The table lists the change in volume per atom, distance to the site's neighbours and maximum gap near the Fermi level of 9 oxygen-doped crystals, calculated at the PBEsol level with VASP 6.6.1.

| crystal | crystal structure | defect | change in volume (%) | mean distance to neighbours (Å) | max. gap near the Fermi level (eV) |
|---|---|---|---|---|---|
| LiF | rock salt | O-doped, cell of 32 atoms | 0.9 | 2.0275 | 7.5 |
| MgF2 | P4_2/mnm | O-doped, −1% biaxial strain in the (001) plane, cell of 24 atoms | 0.3 | 2.0185 | 4.9 |
| BN | wurtzite | O-doped, cell of 36 atoms | 0.6 | 1.6639 | 4.8 |
| K2NaCl3 | P-3m1 | O-doped, cell of 24 atoms | -2.8 | 2.9185 | 3.9 |
| KCl | CsCl type | O-doped, cell of 32 atoms | -1.7 | 3.1329 | 3.8 |
| MgSiN2 | Pna2_1 | O-doped, cell of 32 atoms | 1.5 | 1.8093 | 3.5 |
| P3N5 | Imm2 | O-doped, cell of 32 atoms | 0.5 | 1.6299 | 2.3 |
| Ca3AsCl3 | Pm-3m | O-doped, cell of 28 atoms | -2.1 | 2.3374 | 1.9 |
| AgGaS2 | I-42d | O-doped, cell of 32 atoms | -2.7 | 2.1670 | 0.8 |

The change in volume per atom ranges from -2.8 % for O-doped K2NaCl3 to 1.5 % for O-doped MgSiN2. Crystals with a larger distance to the site's neighbours tend to have a smaller change in volume per atom. This tendency is not without exceptions. Although O-doped LiF has the larger distance to the site's neighbours (2.0275 Å against 1.6299 Å for O-doped P3N5), its change in volume per atom of 0.9 % is larger than that of O-doped P3N5, 0.5 %. A comparable exception arises for O-doped KCl and O-doped AgGaS2. The larger distance to the site's neighbours belongs to O-doped KCl (3.1329 Å, compared with 2.1670 Å for O-doped AgGaS2), but the change in volume per atom of O-doped KCl, -1.7 %, is larger than that of O-doped AgGaS2, -2.7 %. The mean change in volume per atom is -2.2 % for the 3 crystals that contain chlorine and 0.2 % for all others.